For 7 crystals of space group P-3m1 that contain tin, the elastic constant C11, mean nearest-neighbour distance, elastic constant C13 and Debye temperature were calculated at the PET-MAD-S 1.6 level in UPET 0.3.1. The results are tabulated below.

```
crystal	C11 (GPa)	mean nearest-neighbour distance (Å)	C13 (GPa)	elastic Debye temperature (K)
InAuSn2	76.62	2.88	33	143
CdAuSn2	81.62	2.85	42	144
AgAuSn2	88.60	2.81	41	174
SnP	65.00	2.42	29	214
Ba3HfSn2O9	293.69	2.24	91	505
Ba3ZrSn2O9	288.97	2.24	90	526
Ba3TiSn2O9	304.40	2.19	86	547
```

Crystals with a larger mean nearest-neighbour distance generally had a lower Debye temperature. Averaged over the 3 crystals that contain oxygen, the Debye temperature was 526 K. For the rest it was 169 K.